## Fermi velocity, maximum atomic spin moment, degree of spin polarisation near the Fermi level and density of states near the Fermi level across crystals that contain iron

For 12 crystals that contain iron I calculated the Fermi velocity, maximum atomic spin moment, degree of spin polarisation near the Fermi level and density of states near the Fermi level with PBE, using CP2K, and collected the results below. Structures: relaxed earlier with LDA, then used as they were.

\begin{tabular}{lrrrrr}
\hline
crystal & structure & mean Fermi velocity (×10⁵ m/s) & max. spin moment of an atom (μB) & degree of spin polarisation (\%) & DOS within 0.2 eV of the Fermi level (states/eV per atom) \\
\hline
FeNiB2 & Amm2 & 3.4 & 1.1 & 13.3 & 0.39 \\
FeO & rock salt & 3.4 & 3.7 & 98.6 & 0.56 \\
Ta2MnFe & P4/mmm & 3.8 & 1.0 & 55.8 & 0.63 \\
Fe2SeO & I-4m2 & 1.5 & 2.9 & 71.5 & 0.72 \\
HfTa2Fe & P4/mmm & 4.1 & 1.0 & 0.5 & 0.81 \\
Fe2CoCu & Pmmm & 3.2 & 2.5 & 37.9 & 0.82 \\
FeCoNi2 & Cm & 3.1 & 2.7 & 62.9 & 0.82 \\
ScTa2Fe & P4/mmm & 3.5 & 1.1 & 0.9 & 0.86 \\
Fe2CO & R-3m & 1.9 & 2.0 & 79.3 & 0.86 \\
ZrTa2Fe & P4/mmm & 3.6 & 1.1 & 1.9 & 0.87 \\
MnFe3 & P4/mmm & 2.8 & 2.3 & 40.9 & 0.90 \\
TiFeNiRe & P4mm & 2.0 & 1.9 & 2.0 & 1.14 \\
\hline
\end{tabular}

Of all the crystals here, HfTa2Fe has the lowest degree of spin polarisation near the Fermi level, 0.5 %, and FeO the highest, 98.6 %. As a rule, though with exceptions, the degree of spin polarisation near the Fermi level is higher where the maximum atomic spin moment is larger. Compare TiFeNiRe and Ta2MnFe: TiFeNiRe has a maximum atomic spin moment of 1.9 μB and Ta2MnFe one of 1.0 μB, so TiFeNiRe has the larger maximum atomic spin moment. Its degree of spin polarisation near the Fermi level is lower, though: 2.0 % for TiFeNiRe, 55.8 % for Ta2MnFe. 3 of the crystals contain oxygen. Their degree of spin polarisation near the Fermi level averages 83.1 %, while the others come to 24.0 %.